Results for crystals that contain tin: densities of states near the Fermi level

I computed the densities of states near the Fermi level for 6 crystals that contain tin with WC, using PySCF, and collect the results in the following table. Before these calculations, I relaxed the crystal structures with rev-vdW-DF2. The column of mean atomic mass needs no calculation, since the formula determines it.

\begin{tabular}{lrr}
\hline
crystal & mean atomic mass (u) & DOS within 0.2 eV of the Fermi level (states/eV per atom) \\
\hline
Nb2Si3Sn2C3 & 54.4 & 0.672 \\
V2Si3Sn2C3 & 46.0 & 0.648 \\
Zr2Si3Sn2C3 & 54.0 & 0.532 \\
Si3Sn2Pb2C3 & 77.2 & 0.323 \\
ZrWSnSe6 & 96.4 & 0.239 \\
Si3Ge2Sn2C3 & 50.3 & 0.167 \\
\hline
\end{tabular}

Among these crystals, the density of states near the Fermi level of Nb2Si3Sn2C3 is highest, at 0.672 states/eV per atom, while that of Si3Ge2Sn2C3 is lowest, at 0.167 states/eV per atom. The density of states near the Fermi level and the mean atomic mass do not appear to be related in any clear way here. Calculations of this kind do not show whether all of these crystals can be made, and some exist only on paper.